### Calculated surface energy and mean nearest-neighbour distance of films with (100) faces

The table lists the surface energy and mean nearest-neighbour distance of 12 films with (100) faces, calculated with PET-OMat-S in UPET.

```
crystal         crystal structure    film  surface energy (J/m²)  mean nearest-neighbour distance (Å)
WMo5(100)                    P2/m   8.1 Å                   3.10                               2.5907
FeCo2Ni(100)                I-4m2   7.0 Å                   2.54                               2.4467
MgAlB4(100)                  Immm   6.1 Å                   2.38                               1.9089
Ti2Pd(100)                 I4/mmm   7.7 Å                   2.03                               2.6929
FeCo2Ni3(100)                C2/m   4.0 Å                   2.00                               2.4101
MnAs(100)                    Pnma  10.8 Å                   1.60                               2.4117
ZrNiP2(100)                P4/nmm   7.2 Å                   1.51                               2.3950
ZrNiSi2(100)               Pmn2_1   7.7 Å                   1.38                               2.4354
SrPd2Ge2(100)              I4/mmm   6.6 Å                   0.76                               2.6443
Mg2ZnSe2S(100)             Cmc2_1  18.5 Å                   0.43                               2.4483
Li2GePbS4(100)              I-42m   6.5 Å                   0.32                               2.3730
Cd2TeSe(100)               Pmn2_1   6.7 Å                   0.20                               2.6854
```

The surface energy and the mean nearest-neighbour distance appear unrelated for these crystals. Of all the entries, WMo5(100) has the highest surface energy, at 3.10 J/m². The lowest is that of Cd2TeSe(100), at 0.20 J/m².